**Degree of spin polarisation near the Fermi level and maximum atomic spin moment of selected crystals that contain oxygen**

Calculation setup: PBEsol, code VASP 6.6.1. The table gives degree of spin polarisation near the Fermi level and maximum atomic spin moment for 11 crystals that contain oxygen. Structures were not relaxed at this level but taken from a PBE relaxation. The mean atomic mass is not a calculated result. It follows directly from the formula.

| crystal | structure | mean atomic mass (u) | degree of spin polarisation (%) | max. spin moment of an atom (μB) |
|---|---|---|---|---|
| CaVO3 | cubic perovskite | 28 | 14.0 | 0.30 |
| TiRuPb2O6 | P4/mmm | 66 | 20.3 | 0.49 |
| BaCo2Bi2O | P4/mmm | 115 | 27.8 | 1.38 |
| TiRuO4 | Cmmm | 35 | 35.8 | 0.85 |
| SrVZnO4 | I4mm | 38 | 72.6 | 0.61 |
| VTeO | Cmmm | 65 | 75.4 | 1.80 |
| Sr2ZrRuO6 | I4/m | 46 | 95.2 | 1.39 |
| KHf2TiO6 | Fm-3m | 54 | 97.0 | 1.21 |
| Ca2VSbO6 | I4/m | 35 | 99.3 | 1.76 |
| VCrO3 | R3c | 30 | 100.0 | 2.47 |
| VAl2BiO6 | R3 | 41 | 100.0 | 1.85 |

As a rule, degree of spin polarisation near the Fermi level and maximum atomic spin moment go up together here: a higher degree of spin polarisation near the Fermi level mostly comes with a larger maximum atomic spin moment. SrVZnO4 goes against this: its degree of spin polarisation near the Fermi level is higher than that of BaCo2Bi2O (72.6 % against 27.8 %), yet its maximum atomic spin moment is smaller (0.61 μB against 1.38 μB).

Caveat: the calculations say nothing about synthesis. Some of these crystals exist only on paper.